# Table: net spin moment per atom, mean nearest-neighbour distance and density of crystals that contain oxygen

You'll find 9 crystals that contain oxygen listed below together with their net spin moment per atom, mean nearest-neighbour distance and density, each calculated with r2SCAN using the unnamed code.

<table>
<tr><th>crystal</th><th>structure</th><th>net moment per atom (μB)</th><th>mean nearest-neighbour distance (Å)</th><th>density (g/cm³)</th></tr>
<tr><td>Ba3IrO6</td><td>C2/m</td><td>0.300</td><td>2.150</td><td>6.914</td></tr>
<tr><td>LaTiO3</td><td>P3m1</td><td>0.200</td><td>2.166</td><td>5.883</td></tr>
<tr><td>LiCo2O4</td><td>spinel</td><td>0.143</td><td>1.883</td><td>5.038</td></tr>
<tr><td>KLaCr2O6</td><td>P4/mmm</td><td>0.400</td><td>2.045</td><td>5.617</td></tr>
<tr><td>ZrTiV2O8</td><td>P1</td><td>0.167</td><td>1.848</td><td>4.840</td></tr>
<tr><td>Na2CoSnO4</td><td>C2/m</td><td>0.375</td><td>2.157</td><td>5.275</td></tr>
<tr><td>KHf2FeO6</td><td>Amm2</td><td>0.500</td><td>2.065</td><td>6.597</td></tr>
<tr><td>CrReO4</td><td>P-43m</td><td>0.833</td><td>1.805</td><td>5.991</td></tr>
<tr><td>ScFeBi2O6</td><td>R3</td><td>0.500</td><td>2.053</td><td>7.750</td></tr>
</table>

- On the whole, crystals with a higher density also have a larger net spin moment per atom, though not without exceptions.
- Take Ba3IrO6 and KLaCr2O6, which do not fit: the density of Ba3IrO6 is higher (6.914 g/cm³, against 5.617 g/cm³ for KLaCr2O6), whilst its net spin moment per atom is smaller (0.300 μB, against 0.400 μB).
- The same happens with LaTiO3 and Na2CoSnO4. LaTiO3 has the higher density, at 5.883 g/cm³ compared with 5.275 g/cm³, and yet its net spin moment per atom is smaller, at 0.200 μB compared with 0.375 μB for Na2CoSnO4.
- Compare LaTiO3 and CrReO4: nearly equal in density (5.883 g/cm³, 5.991 g/cm³), yet clearly apart in net spin moment per atom (0.200 μB, 0.833 μB).